For 16 films that contain silicon, the mean nearest-neighbour distance, density of states near the Fermi level and work function were calculated with PBEsol, using VASP. The results are given in the following table.

| crystal | crystal structure | film | mean nearest-neighbour distance (Å) | DOS within 0.2 eV of the Fermi level (states/eV per atom) | work function (eV) |
|---|---|---|---|---|---|
| LaIrSi3(100) | I4mm | 4.3 Å | 2.5241 | 0.6 | 4.218 |
| Re2Si(101) | I4/mmm | 11.1 Å | 2.5109 | 0.7 | 4.455 |
| Pt4Si2GeSn(010) | – | 12 Å, Sn at the surface | 2.4251 | 0.4 | 4.521 |
| NiSi2(111) | fluorite | 12.5 Å | 2.3149 | 0.3 | 4.564 |
| NiRh2Si2(0001) | – | 10 Å, Ni at the surface | 2.3468 | 0.3 | 4.611 |
| TiTaCo2Si2(100) | Pmn2_1 | 5.5 Å | 2.3542 | 0.9 | 4.615 |
| TiPtSi2(100) | Pmn2_1 | 6.0 Å | 2.4867 | 0.6 | 4.621 |
| NiPdSiGe(100) | Pmn2_1 | 6.7 Å | 2.3143 | 0.4 | 4.629 |
| NiSiGe(110) | – | 8 Å, Si at the surface | 2.3543 | 0.3 | 4.732 |
| Ni2SiGe(100) | Pmn2_1 | 10.1 Å | 2.2780 | 0.4 | 4.792 |
| CoPtSi2(010) | Pmc2_1 | 5.9 Å | 2.2662 | 0.5 | 4.804 |
| CoNiSi2(001) | P2_1 | 13.3 Å | 2.2979 | 0.5 | 4.831 |
| CoNi2Si6(10-10) | P-3m1 | 6.6 Å | 2.2752 | 0.5 | 4.879 |
| NiRuSi4(101) | P4/mmm | 9.5 Å | 2.3289 | 0.5 | 5.038 |
| CoSi2(111) | fluorite | 15.3 Å | 2.2883 | 0.5 | 5.150 |
| NiPt5Si3(010) | Amm2 | 5.6 Å | 2.3464 | 0.5 | 5.266 |

In general, the mean nearest-neighbour distance is smaller where the work function is larger. One departure from this concerns NiPt5Si3(010) and Ni2SiGe(100). Although the work function of NiPt5Si3(010) is larger, at 5.266 eV against 4.792 eV, its mean nearest-neighbour distance is larger, at 2.3464 Å against 2.2780 Å. The mean nearest-neighbour distance ranges from 2.2662 Å for CoPtSi2(010) to 2.5241 Å for LaIrSi3(100).